The table we put together listed the band gap, density, maximum zone-centre phonon frequency without LO shift and minimum optical phonon frequency of 6 crystals that contain selenium, all calculated with LDA in GPAW.

| crystal | structure | band gap (eV) | density (g/cm³) | max. phonon at Γ, no LO shift (cm⁻¹) | min. optical phonon at Γ (cm⁻¹) |
|---|---|---|---|---|---|
| CsMgAgSe2 | P-4m2 | 0.363 | 4.83 | 263 | -64.1 |
| HfSe2 | P4_2/nmc | 0.000 | 8.33 | 237 | -43.1 |
| PdPtSe2S2 | P2_1/c | 0.278 | 7.30 | 428 | 11.0 |
| GaInSe2 | P-3m1 | 0.384 | 5.56 | 276 | 18.5 |
| ZnAl2Se2S2 | Cmm2 | 2.038 | 3.85 | 446 | 95.4 |
| TiSiSe | P4/nmm | 0.000 | 5.58 | 409 | 143.6 |

HfSe2 stood out with the highest density of the set, 8.33 g/cm³, and ZnAl2Se2S2 with the lowest density, 3.85 g/cm³. When we lined up band gap against density, the crystals with a larger band gap mostly had a lower density, though not in every case. PdPtSe2S2 and TiSiSe were among the cases that broke the trend. With 0.278 eV, PdPtSe2S2 had a band gap that was larger than the 0.000 eV of TiSiSe, and still its density of 7.30 g/cm³ was higher than the 5.58 g/cm³ of TiSiSe. The densities from LDA were probably slightly high, since LDA usually gives volumes slightly smaller than measured. In the table we put up, a negative frequency stood for an imaginary one, and that meant the structure was not stable in this form.